The distance to the site's neighbours and change in volume per atom shown for these 9 point defects in crystals that contain antimony are calculated values, obtained with PBE in VASP.

| crystal | crystal structure | defect | mean distance to neighbours (Å) | change in volume (%) |
|---|---|---|---|---|
| Ga3SbAs2 | P3m1 | 5.56% Sn | 2.76 | 2.1 |
| SrFe4Sb12 | Im-3 | 25% Ru | 2.64 | 1.8 |
| Li2PtSb | F-43m | Bi-doped, cell of 32 atoms | 2.84 | 1.3 |
| Si3Sb4 | I-43d | 16.7% Ga | 2.73 | 1.0 |
| TaSbO5 | Amm2 | W-doped, cell of 28 atoms | 1.96 | 0.8 |
| Ta3SbO10 | Pm | 10% N | 2.05 | 0.7 |
| Ga3SbP2 | P3m1 | 5.56% Cd | 2.58 | 0.6 |
| GaInSbP | Pmm2 | Si-doped, cell of 32 atoms | 2.52 | -1.9 |
| GaSb | zinc blende | 25% Ge | 2.51 | -5.3 |

In most rows, change in volume per atom and distance to the site's neighbours move together: a larger change in volume per atom usually comes with a larger distance to the site's neighbours. One pair that goes against it is W-doped TaSbO5 and Si-doped GaInSbP. Although W-doped TaSbO5 has the larger change in volume per atom, 0.8 % compared with -1.9 %, its distance to the site's neighbours of 1.96 Å is smaller than the 2.52 Å of Si-doped GaInSbP.

No other crystal in the table reaches the change in volume per atom of Ga3SbAs2 with 5.56% Sn, 2.1 %, and none falls below that of GaSb with 25% Ge, -5.3 %. The 4 crystals that contain gallium have a mean change in volume per atom of -1.1 %, against 1.1 % for the rest.